The data set covers 13 crystals that contain sulfur. Their band gap, density and mean nearest-neighbour distance are computed values, from rVV10 calculations run in Quantum ESPRESSO 7.5. Mean atomic mass depends only on the formula, so it is listed as given rather than computed.

| crystal | structure | mean atomic mass (u) | band gap (eV) | density (g/cm³) | mean nearest-neighbour distance (Å) |
|---|---|---|---|---|---|
| PH5C4SO4 | P-1 | 12 | 2.6 | 1.702 | 1.270 |
| Pb4SO3 | Pm | 114 | 1.3 | 8.252 | 2.327 |
| Sc2CuAgS4 | I-4 | 49 | 1.3 | 3.532 | 2.407 |
| TiS2 | P6_3/mmc | 37 | 0.0 | 3.155 | 2.464 |
| Mo2SeS3 | P3m1 | 61 | 0.0 | 5.361 | 2.473 |
| Mo2Se3S | P-3m1 | 77 | 0.5 | 6.206 | 2.526 |
| W2Se3S | P3m1 | 106 | 0.9 | 8.608 | 2.526 |
| ReSnS4 | P-6m2 | 72 | 0.0 | 5.775 | 2.532 |
| Ge2SeS | Pmn2_1 | 64 | 1.0 | 4.516 | 2.542 |
| MgSnS2 | P4/nmm | 52 | 0.6 | 3.239 | 2.623 |
| Sc2Ge2SeS4 | P3m1 | 49 | 1.0 | 3.733 | 2.661 |
| In4TeSeS2 | P3m1 | 91 | 0.0 | 4.999 | 2.688 |
| InBiS3 | R3m | 84 | 1.0 | 5.607 | 2.707 |

The highest density in the table belongs to W2Se3S (8.608 g/cm³), and the lowest to PH5C4SO4 (1.702 g/cm³). In most cases, the entries with a higher mean atomic mass are also those with a higher density. The trend does not hold for In4TeSeS2 and ReSnS4. Although In4TeSeS2 has the higher mean atomic mass of the two (91 u versus 72 u), its density of 4.999 g/cm³ is lower than that of ReSnS4 (5.775 g/cm³). With 30.3 Å³ per atom against 20.8 Å³, In4TeSeS2 is the less dense crystal, even though its atoms are heavier than those of ReSnS4.